**Table: shear modulus, elastic constant C11, elastic constant C33 and volume per atom of crystals of three elements**

The table lists shear modulus, elastic constant C11, elastic constant C33 and volume per atom for 8 crystals of three elements, calculated with SevenNet-0 in SevenNet.

| crystal | structure | shear modulus (GPa) | C11 (GPa) | C33 (GPa) | volume per atom (Å³) |
|---|---|---|---|---|---|
| HfCrC2 | R-3m | 110 | 305.6 | 343.5 | 10.4 |
| Li2PtC2 | P-3m1 | 23 | 46.9 | 489.5 | 14.3 |
| TaNbN | P4/nmm | 47 | 318.5 | 136.5 | 13.4 |
| Ga7As2P5 | R3m | 29 | 107.9 | 120.7 | 21.6 |
| Ta3V7Ge6 | P-62m | 55 | 277.4 | 244.3 | 14.8 |
| Tl2BrF | P4/mmm | 6 | 28.6 | 44.3 | 31.6 |
| AlAuPd6 | P4/mmm | 32 | 170.2 | 176.2 | 15.6 |
| FeNiPt2 | P4/mmm | 67 | 258.7 | 209.4 | 13.6 |

Of all entries, HfCrC2 has the highest shear modulus at 110 GPa, while Tl2BrF has the lowest at 6 GPa. In most cases a higher elastic constant C11 comes with a higher shear modulus. TaNbN and FeNiPt2 run against this: TaNbN has the higher elastic constant C11 (318.5 GPa against 258.7 GPa), yet its shear modulus is lower, 47 GPa against 67 GPa.